### Table of formation energy, Fermi velocity, mean nearest-neighbour distance and density of states near the Fermi level for crystals that contain niobium

This table covers 10 crystals that contain niobium. It gives their formation energy, Fermi velocity, mean nearest-neighbour distance and density of states near the Fermi level, calculated with LDA. The program was VASP.

| crystal | formation energy (eV/atom) | mean Fermi velocity (×10⁵ m/s) | mean nearest-neighbour distance (Å) | DOS within 0.2 eV of the Fermi level (states/eV per atom) |
|---|---|---|---|---|
| TaNb3 (Fm-3m) | -0.003 | 5.442 | 2.815 | 1.40 |
| TiNb2 (CdI2 type) | -0.007 | 2.779 | 2.766 | 1.42 |
| NbZn3 (Cu3Au type) | -0.188 | 5.645 | 2.717 | 0.33 |
| NbMo3 (Immm) | -0.091 | 7.205 | 2.711 | 0.51 |
| TaNbGe (P3m1) | 0.007 | 4.689 | 2.602 | 0.52 |
| NbP (WC type) | -1.078 | 3.278 | 2.521 | 0.26 |
| TaNbCN (R3m) | -1.050 | 7.881 | 2.171 | 0.30 |
| TiNbC2 (P-6m2) | -0.508 | 5.877 | 2.093 | 0.29 |
| NbVCN (R3m) | -0.987 | 4.682 | 2.086 | 0.42 |
| NbVC (P3m1) | -0.463 | 2.429 | 2.065 | 0.64 |

The highest formation energy belongs to TaNbGe, at 0.007 eV/atom. The lowest formation energy belongs to NbP, at -1.078 eV/atom. As a rule, the formation energy is higher where the density of states near the Fermi level is higher. The rule is not strict. An exception: TiNb2 has a higher density of states near the Fermi level than TaNbGe (1.42 states/eV per atom against 0.52 states/eV per atom). Its formation energy is lower all the same (-0.007 eV/atom against 0.007 eV/atom).